### Computed formation energy, mean nearest-neighbour distance and density for crystals that contain indium

All values below are calculated results, not measurements: formation energy, mean nearest-neighbour distance and density of 12 crystals that contain indium, obtained with PET-OMAD-S using UPET.

| crystal | formation energy (eV/atom) | mean nearest-neighbour distance (Å) | density (g/cm³) |
|---|---|---|---|
| InAu (Cm) | -0.0967 | 2.7942 | 12.597 |
| Mg5In (R32) | -0.0558 | 3.1443 | 2.943 |
| Al2Ga2InAs5 (Cm) | -0.3280 | 2.4706 | 4.764 |
| AlIn5N6 (P31m) | -0.2474 | 2.0448 | 6.519 |
| Ta5In3 (Im-3m) | 0.2812 | 2.8849 | 14.028 |
| In5Sb2P3 (R3m) | -0.1028 | 2.6141 | 5.245 |
| Ga2In2AsP3 (R3m) | -0.2455 | 2.4367 | 4.764 |
| InIrBi (half-Heusler) | -0.0387 | 2.8075 | 12.575 |
| InCuTe2 (P-4m2) | -0.2120 | 2.6274 | 6.045 |
| AlGa2In2SbAs4 (Cm) | -0.2360 | 2.5048 | 5.224 |
| In4Ag3 (I4/mmm) | 0.0089 | 2.9768 | 8.715 |
| Al2In4As3P3 (Pmm2) | -0.2841 | 2.4972 | 4.614 |

The largest mean nearest-neighbour distance in the table belongs to Mg5In (3.1443 Å), the smallest to AlIn5N6 (2.0448 Å). Formation energy tends to follow mean nearest-neighbour distance: the entries with a larger mean nearest-neighbour distance mostly show a higher formation energy.

Mg5In and Ta5In3 do not fit the tendency. The mean nearest-neighbour distance of Mg5In is larger (3.1443 Å against 2.8849 Å), while its formation energy is lower (-0.0558 eV/atom against 0.2812 eV/atom). Another case of this kind concerns Al2Ga2InAs5 and AlIn5N6. Of the two, Al2Ga2InAs5 has the larger mean nearest-neighbour distance, 2.4706 Å as opposed to 2.0448 Å, whereas its formation energy is lower: -0.3280 eV/atom against -0.2474 eV/atom for AlIn5N6.